For 16 crystals of four elements, the density, shear modulus, Debye temperature and bulk modulus given below were calculated with MACE-MPA-0+D3(BJ) using MACE.

\begin{tabular}{lrrrrr}
\hline
crystal & structure & density (g/cm³) & shear modulus (GPa) & elastic Debye temperature (K) & bulk modulus (GPa) \\
\hline
GePbN2O & Cm & 6.6 & 18.82 & 221.91 & 43.5 \\
GaInAsN & Cm & 5.7 & 18.97 & 225.70 & 61.2 \\
La2MnCdO6 & R-3 & 6.9 & 22.89 & 261.83 & 141.1 \\
Al3AsP2O12 & C2 & 2.8 & 30.25 & 449.70 & 31.8 \\
AlGa3SbAs3 & R3m & 5.0 & 30.56 & 284.29 & 66.8 \\
NaLiY2S4 & P-1 & 3.4 & 34.69 & 385.35 & 53.6 \\
AlInCdO4 & R3m & 6.1 & 38.97 & 367.62 & 150.8 \\
Al4As2PN & I-4 & 3.5 & 39.54 & 429.91 & 108.8 \\
SrSc2TiO6 & Imm2 & 4.3 & 44.17 & 462.68 & 117.8 \\
Hf2TiSnO8 & P2 & 6.7 & 46.25 & 370.63 & 169.6 \\
La2LuAlO6 & C2/m & 7.6 & 66.37 & 424.10 & 174.5 \\
Y2TaNbO8 & C2 & 6.4 & 68.31 & 467.71 & 150.7 \\
Zr4BiSb3O14 & R-3m & 6.3 & 72.61 & 469.20 & 168.0 \\
Ti4Co4Sb3As & P-43m & 7.5 & 83.22 & 440.07 & 191.6 \\
Mg4TiSnO8 & P2/m & 4.3 & 90.19 & 684.57 & 149.4 \\
YScIn2N4 & C2/m & 6.9 & 93.18 & 522.38 & 156.2 \\
\hline
\end{tabular}

The highest density belongs to La2LuAlO6, at 7.6 g/cm³. The lowest belongs to Al3AsP2O12, at 2.8 g/cm³. A higher density tends to go with a higher bulk modulus in this table. For GePbN2O and Mg4TiSnO8, the density is 6.6 g/cm³ and 4.3 g/cm³, and the bulk modulus is 43.5 GPa and 149.4 GPa. Here the crystal with the higher density has the lower bulk modulus, against the tendency.